# Calculated band gaps of crystals that contain tellurium

The table below gives band gaps for 10 crystals that contain tellurium, calculated with PBE+D2 using ABINIT 10.8.3. All crystal structures were first relaxed with PBE+D3(BJ), and the calculations were then done on those structures. Keep in mind that the mean atomic mass is fixed by the formula alone and is not a calculated result.

```json
[
  {"crystal": "Ga4TeSe2S", "structure": "P3m1", "band gap (eV)": 0.589, "mean atomic mass (u)": 75},
  {"crystal": "Sb2Te3", "structure": "R-3m", "band gap (eV)": 0.000, "mean atomic mass (u)": 125},
  {"crystal": "Mo2TeSe3", "structure": "P3m1", "band gap (eV)": 0.556, "mean atomic mass (u)": 93},
  {"crystal": "MoTeS", "structure": "Cm", "band gap (eV)": 0.654, "mean atomic mass (u)": 85},
  {"crystal": "AsPTe2Se", "structure": "R3m", "band gap (eV)": 0.286, "mean atomic mass (u)": 88},
  {"crystal": "ScAsTe2Se", "structure": "R3m", "band gap (eV)": 0.233, "mean atomic mass (u)": 91},
  {"crystal": "Mo2Te3Se", "structure": "P3m1", "band gap (eV)": 0.428, "mean atomic mass (u)": 109},
  {"crystal": "Na4SrTe2F2", "structure": "P4/mmm", "band gap (eV)": 0.693, "mean atomic mass (u)": 53},
  {"crystal": "Ga2TeSe", "structure": "R3m", "band gap (eV)": 0.277, "mean atomic mass (u)": 87},
  {"crystal": "Al2TeSe", "structure": "R3m", "band gap (eV)": 0.981, "mean atomic mass (u)": 65}
]
```

Al2TeSe has the largest band gap in the table, at 0.981 eV. The smallest band gap belongs to Sb2Te3, at 0.000 eV. As a rule, the band gap is smaller where the mean atomic mass is higher. This is a tendency, not a strict law.

Mo2TeSe3 and Ga2TeSe go against this tendency. Mo2TeSe3 has the higher mean atomic mass of the two (93 u against 87 u), yet its band gap (0.556 eV) is larger than that of Ga2TeSe (0.277 eV). Compare Mo2Te3Se with ScAsTe2Se as well: Mo2Te3Se has the higher mean atomic mass of the two, 109 u against 91 u, and still its band gap, 0.428 eV, is larger than the 0.233 eV found for ScAsTe2Se.